**Mean nearest-neighbour distance, density and formation energy across crystals of four elements**

What we had here were 18 crystals of four elements, and for each of them we calculated the mean nearest-neighbour distance, density and formation energy with PBEsol, using GPAW.

| crystal | mean nearest-neighbour distance (Å) | density (g/cm³) | formation energy (eV/atom) |
|---|---|---|---|
| Hf2SiGeO8 (I-4) | 1.7969 | 8.07 | -2.9040 |
| NaVNiO4 (Cmcm) | 1.8135 | 4.13 | -1.7738 |
| CaZrCuO4 (I4mm) | 2.0292 | 5.36 | -2.4663 |
| SrMgTi2O6 (Fm-3m) | 2.0874 | 4.40 | -2.8999 |
| Hf3Ti3Al6C10 (P-3m1) | 2.0890 | 6.48 | -0.5454 |
| BeSnTeC (I2_12_12_1) | 2.1396 | 5.85 | 0.4778 |
| TiNbWC3 (P3m1) | 2.1718 | 9.63 | -0.5228 |
| FeNiP2Br2 (Pm) | 2.2606 | 5.55 | -0.2756 |
| NiPdPt2Si2 (P-4m2) | 2.4099 | 11.62 | -0.6443 |
| ZrIr3Si3Ge (Pm) | 2.4367 | 11.08 | -0.6041 |
| LiTa2AgS6 (Cmmm) | 2.4639 | 5.72 | -0.7011 |
| Al3SbAsP (Imm2) | 2.4675 | 3.56 | -0.3332 |
| Al2GaSbAs2 (Imm2) | 2.4896 | 4.41 | -0.2915 |
| Ba2NiWS6 (Fm-3m) | 2.5284 | 5.69 | -1.0343 |
| BaTiAg2Se4 (I222) | 2.5544 | 5.75 | -0.9229 |
| Mg2InAgSe4 (I-42m) | 2.5793 | 4.57 | -0.7870 |
| Ba2Zr2Te3Se3 (Amm2) | 2.9092 | 5.97 | -1.4004 |
| CsGeI2Cl (Pmmm) | 3.0138 | 4.54 | -1.1150 |

We looked for a link between formation energy and density and, for these crystals, did not find a clear one.